Calculated band gap and mean nearest-neighbour distance for crystals that contain germanium

For 11 crystals that contain germanium, the table gives the band gap and mean nearest-neighbour distance as calculated with MS0 in VASP 6.6.1. The mean atomic mass is not a result of the calculations. It follows directly from the formula.

| crystal | mean atomic mass (u) | band gap (eV) | mean nearest-neighbour distance (Å) |
|---|---|---|---|
| HfTiGe (P4/nmm) | 100 | 0.00 | 2.6436 |
| Ga4GeSb2Te (I-42m) | 90 | 0.23 | 2.5327 |
| ZrTiGe (P4/nmm) | 71 | 0.00 | 2.6370 |
| MgCdGe (half-Heusler) | 70 | 0.00 | 2.7765 |
| Al4GeSb2Te (I-42m) | 69 | 1.47 | 2.5579 |
| TiVGe (P4/nmm) | 57 | 0.00 | 2.5631 |
| Si5GeSn2 (Cmm2) | 56 | 0.63 | 2.4440 |
| SiGe (zinc blende) | 50 | 1.14 | 2.3977 |
| Sr2SiGeO6 (Fm-3m) | 37 | 1.67 | 1.9983 |
| GeSiC2 (P3m1) | 31 | 2.13 | 1.9121 |
| TiGeO4 (I-4m2) | 31 | 2.99 | 1.8950 |

Similar mean nearest-neighbour distance does not mean similar band gap. For Ga4GeSb2Te and Al4GeSb2Te the mean nearest-neighbour distance is 2.5327 Å and 2.5579 Å, the band gap 0.23 eV and 1.47 eV. On the whole, the band gap is smaller where the mean nearest-neighbour distance is larger. The tendency does not hold for Al4GeSb2Te and Si5GeSn2: Al4GeSb2Te has the larger mean nearest-neighbour distance, 2.5579 Å against 2.4440 Å, but a larger band gap, 1.47 eV against 0.63 eV.